### Point defects in crystals that contain titanium, with calculated density of states near the Fermi level and outward shift of the neighbours

The table lists 13 point defects in crystals that contain titanium with their density of states near the Fermi level and outward shift of the neighbours. All values were calculated with LDA in the unnamed plane-wave code.

\begin{tabular}{lrrrr}
\hline
crystal & crystal structure & defect & DOS within 0.4 eV of the Fermi level (states/eV per atom) & mean outward shift of neighbours (Å) \\
\hline
Sr2TiNbO6 & P4/mmm & O vacancy (next to 2 Nb), cell of 29 atoms & 0.27 & -0.103 \\
Ti4Co7Ge6 & Im-3m & Co-on-Ti antisite, cell of 34 atoms & 0.70 & -0.057 \\
TiGe2 & Fddd & Ge vacancy, cell of 35 atoms & 0.46 & -0.056 \\
Ti4VCrC4 & C2/m & Cr-on-Ti antisite (site 1 of 2), cell of 30 atoms & 0.57 & -0.048 \\
TiVO4 & Cmmm & V-on-Ti antisite, cell of 24 atoms & 0.49 & -0.037 \\
TiAg & P4/nmm & Ag vacancy, cell of 31 atoms & 0.57 & -0.032 \\
Ti2InAg & P4mm & Ag-on-In antisite, cell of 32 atoms & 0.87 & -0.031 \\
TiTaAl2 & C2/m & Ti vacancy (next to 8 Al, 2 Ta and 2 Ti), cell of 35 atoms & 0.64 & -0.018 \\
TiNi5 & F-43m & Ni-on-Ti antisite, cell of 24 atoms & 1.27 & -0.006 \\
Ti2NbN3 & C2/m & Nb vacancy, cell of 23 atoms & 0.37 & 0.024 \\
Ti5Al2C3 & R-3m & Al-on-Ti antisite (site 3 of 3), cell of 40 atoms & 0.35 & 0.030 \\
Ti2InN & P6\_3/mmc & In-on-Ti antisite, cell of 32 atoms & 0.49 & 0.096 \\
Ti2NbVO8 & Cmm2 & O vacancy (site 2 of 4), cell of 23 atoms & 0.47 & 0.334 \\
\hline
\end{tabular}

The largest value of the outward shift of the neighbours is 0.334 Å, for the O vacancy in Ti2NbVO8. The smallest is -0.103 Å, for the O vacancy in Sr2TiNbO6. Knowing the density of states near the Fermi level of a crystal here gives no clear hint about its outward shift of the neighbours.